**Calculated mean nearest-neighbour distance and lattice parameter c for crystals of space group I-42d that contain lead**

Each of the 6 crystals of space group I-42d that contain lead in the table was calculated with r2SCAN in GPAW, and the columns give the mean nearest-neighbour distance and lattice parameter c that came out.

| crystal | mean nearest-neighbour distance (Å) | c (Å) |
|---|---|---|
| SiPbAs2 | 2.52 | 8.412 |
| CdPbP2 | 2.59 | 11.955 |
| SiGe2Pb | 2.49 | 11.714 |
| ZnPbP2 | 2.44 | 11.570 |
| SiPbP2 | 2.43 | 8.103 |
| CdPbAs2 | 2.67 | 12.382 |

In the lattice parameter c column the two ends are CdPbAs2 and SiPbP2: CdPbAs2 has the largest lattice parameter c with 12.382 Å, and SiPbP2 the smallest lattice parameter c with 8.103 Å. Crystals with a larger mean nearest-neighbour distance tend to have a larger lattice parameter c as well, though this is not a strict rule. An example that breaks the trend is SiPbAs2, which has a larger mean nearest-neighbour distance than SiGe2Pb (2.52 Å and 2.49 Å) but a lattice parameter c that is smaller (8.412 Å and 11.714 Å).